Electron affinity and band gap of films that contain silicon

All of the numbers in the following table come from calculations with PBE+D3(BJ), run in VASP 6.6.1. They give the electron affinity and band gap of 6 films that contain silicon. The structures used here were not relaxed with the same method but had been relaxed beforehand with LDA.

```
crystal         crystal structure             film  electron affinity (eV)  band gap (eV)
MgSiO3(001)                  Pnma            9.5 Å                   3.037            3.6
SiC(110)              zinc blende  9.2 Å, H-capped                   3.098            2.0
SiGe3(10-10)               P6_3mc  6.8 Å, H-capped                   3.465            1.1
SiGeSn2(11-20)                R3m  8.4 Å, H-capped                   3.677            0.8
Si2GeN4(010)               P2_1/m            4.4 Å                   5.106            0.7
SiGe2C(11-20)                 R3m            3.5 Å                   4.131            0.7
```

In most cases, the crystal with the larger band gap of a pair is also the one whose electron affinity is smaller, so one property tends to fall as the other rises.